Crystals that contain zirconium: Fermi velocity and c-axis product of resistivity and mean free path

Below are the Fermi velocity and c-axis product of resistivity and mean free path of 15 crystals that contain zirconium. We calculated them with r2SCAN, using the unnamed plane-wave code.

| crystal | structure | mean Fermi velocity (×10⁵ m/s) | c-axis product of resistivity and mean free path (×10⁻¹⁶ Ω m²) |
|---|---|---|---|
| ZrNbCN | R3m | 6.71 | 14.2 |
| ZrNbC2 | P4/mmm | 7.08 | 9.3 |
| ZrN | NiAs type | 6.32 | 7.3 |
| ZrHfCN | P3m1 | 5.60 | 8.3 |
| ZrS | P4/nmm | 5.01 | 26.0 |
| Zr3In | I4/mmm | 3.33 | 32.4 |
| ZrNbSi | P3m1 | 4.70 | 22.7 |
| Zr2CN | P4/mmm | 8.53 | 10.9 |
| ZrWN | P3m1 | 6.30 | 12.1 |
| Zr2Ag | I4/mmm | 4.37 | 15.6 |
| ZrTiN2 | P4/mmm | 7.39 | 6.4 |
| Zr2TiAl | P4/mmm | 3.31 | 14.0 |
| ZrHfN2 | P-6m2 | 4.81 | 6.9 |
| ZrWSi | P3m1 | 4.05 | 28.6 |
| ZrMoSi2 | R-3m | 3.70 | 36.2 |

Crystals with a higher Fermi velocity tend to have a smaller c-axis product of resistivity and mean free path. The rule is not strict. ZrNbCN and ZrHfN2 break the pattern. With 6.71 ×10⁵ m/s against 4.81 ×10⁵ m/s, ZrNbCN has the higher Fermi velocity. Its c-axis product of resistivity and mean free path of 14.2 ×10⁻¹⁶ Ω m² is larger than the 6.9 ×10⁻¹⁶ Ω m² of ZrHfN2.